Volume per atom and band gap of crystals that contain iodine

This table gives calculated volume per atom and band gap for 17 crystals that contain iodine. The calculations used PBE and were run in VASP 6.6.1. With PBE, band gaps usually come out smaller than in measurements. These calculations do not show whether all of these crystals can be made. Some of them exist only on paper.

| crystal | volume per atom (Å³) | band gap (eV) |
|---|---|---|
| Cs6IClO2 (P-6m2) | 41.53 | 1.627 |
| NaI (CsCl type) | 33.53 | 2.274 |
| Ag3SI (R32) | 24.78 | 0.270 |
| AlInI6O18 (P3) | 16.09 | 3.349 |
| SnIBr (P4/nmm) | 36.67 | 1.323 |
| Ta2PIN2 (Pc) | 20.79 | 0.000 |
| TlGeI3 (Cmcm) | 38.36 | 1.690 |
| Mg2CdPI3 (P4/mmm) | 29.01 | 0.000 |
| Lu3C2I (P-3m1) | 19.51 | 0.395 |
| CsLi2I3 (Immm) | 38.11 | 3.685 |
| Li12IBr2Cl9 (C2/m) | 18.56 | 4.458 |
| Ba3As4P2I4 (P3m1) | 39.36 | 0.000 |
| Cs3SbAsI9 (P3m1) | 47.51 | 1.560 |
| AuPTeI (Pmc2_1) | 29.75 | 0.000 |
| Cu3IBr2 (P-3m1) | 21.09 | 0.000 |
| NaCuHgI4 (P222) | 41.54 | 0.851 |
| Zr2Ge2PI (P4mm) | 20.99 | 0.000 |

The volume per atom is largest for Cs3SbAsI9 (47.51 Å³) and smallest for AlInI6O18 (16.09 Å³). There is no obvious link between the band gap and the volume per atom here.